Here we give the minimum direct gap and volume per atom of 16 crystals of space group Imm2. The values come from PBEsol calculations in VASP. The mean atomic mass needs no calculation. The formula fixes it. The calculations say nothing about whether each crystal can be made. Some of them exist only on paper.

| crystal | minimum direct gap (eV) | volume per atom (Å³) | mean atomic mass (u) |
|---|---|---|---|
| CsRbPdIBr5 | 0.25 | 32.851 | 95 |
| Be2HgTe2Se | 0.94 | 24.030 | 92 |
| Zn3Pb5O8 | 1.64 | 18.903 | 85 |
| BeCd2SeS2 | 1.54 | 21.734 | 63 |
| Hf2SiPbO8 | 1.03 | 11.581 | 60 |
| Al4AgAu3O8 | 0.73 | 11.040 | 58 |
| Ga5P4N | 0.28 | 18.065 | 49 |
| K2TiBr2Cl4 | 1.48 | 27.212 | 48 |
| CrW2MoO12 | 0.39 | 13.634 | 44 |
| HfTiGeO6 | 0.72 | 9.625 | 44 |
| CaGe6N8 | 3.16 | 13.590 | 39 |
| TaNbAl2O8 | 2.26 | 10.312 | 38 |
| AlGaBP3 | 0.69 | 17.117 | 33 |
| YSc3AlN5 | 0.69 | 11.366 | 32 |
| SiGeO4 | 4.15 | 18.869 | 27 |
| Si4GeC5 | 1.25 | 10.645 | 25 |

The minimum direct gap does not follow the mean atomic mass in any clear way here. The minimum direct gap is largest for SiGeO4 (4.15 eV) and smallest for CsRbPdIBr5 (0.25 eV).